**Data for crystals of two elements: volume per atom and density**

This table holds calculated volume per atom and density for 16 crystals of two elements. I ran the calculations in GPAW 26.7.0 at the PBEint level. I did not calculate the mean atomic mass. It follows directly from the formula of each crystal.

| crystal | structure | volume per atom (Å³) | density (g/cm³) | mean atomic mass (u) |
|---|---|---|---|---|
| HfTe2 | CdI2 type | 29.4 | 8.15 | 145 |
| SnSe2 | CdI2 type | 28.6 | 5.36 | 92 |
| CdSe | wurtzite | 28.6 | 5.56 | 96 |
| SnSb | rock salt | 28.2 | 7.08 | 120 |
| GaAs | wurtzite | 23.3 | 5.16 | 72 |
| HfS2 | CdI2 type | 23.2 | 5.80 | 81 |
| MnS | wurtzite | 21.9 | 3.29 | 43 |
| GaP | wurtzite | 20.8 | 4.02 | 50 |
| PtSe2 | CdI2 type | 20.1 | 9.70 | 118 |
| ZnS | wurtzite | 19.6 | 4.13 | 49 |
| SnO2 | P4_2/mnm | 12.2 | 6.82 | 50 |
| AlNi | CsCl type | 12.0 | 5.95 | 43 |
| AlN | wurtzite | 10.6 | 3.21 | 20 |
| SiC | wurtzite | 10.5 | 3.18 | 20 |
| CuO | NiAs type | 9.4 | 6.99 | 40 |
| LiF | rock salt | 8.2 | 2.64 | 13 |

Where the mean atomic mass is higher, the density tends to be higher too. I note GaAs and CuO as one departure from the rule. The mean atomic mass of GaAs (72 u) is higher than that of CuO (40 u), and still its density, 5.16 g/cm³, is lower than 6.99 g/cm³. GaAs is less dense than CuO even though its atoms are heavier. The reason is that they take up more room, with a volume per atom of 23.3 Å³ against 9.4 Å³. Compared with SnO2, SnSe2 is also out of line. Its mean atomic mass is higher (92 u against 50 u), whereas its density is lower (5.36 g/cm³ against 6.82 g/cm³). The lower density of SnSe2 comes from the larger volume per atom: 28.6 Å³ for SnSe2 against 12.2 Å³ for SnO2. This more than makes up for the heavier atoms of SnSe2.